## Calculated minimum direct gap and effective electron mass of crystals of two elements

The following table gives 10 crystals of two elements together with their minimum direct gap and effective electron mass, as obtained from PW91 calculations run in FLEUR MaX-R8.1. Keep in mind that a different method, PBEsol, was used to relax the crystal structures before these calculations were done.

```
crystal,structure,minimum direct gap (eV),electron mass (mₑ)
ZnO,wurtzite,0.839,0.15
BeTe,zinc blende,3.649,0.36
In2O3,R-3c,1.277,0.16
CdSe,zinc blende,0.557,0.06
YF3,ReO3 type,7.793,0.66
InP,zinc blende,0.626,0.05
AlSb,zinc blende,1.512,0.31
AlP,zinc blende,3.252,0.33
ZnS,zinc blende,2.190,0.18
LiCl,rock salt,6.547,0.47
```

As a rule, though not without exceptions, the crystals whose effective electron mass is larger also have a larger minimum direct gap. One exception is worth pointing out: CdSe has a larger effective electron mass than InP (0.06 mₑ against 0.05 mₑ), but its minimum direct gap is smaller, 0.557 eV compared with 0.626 eV.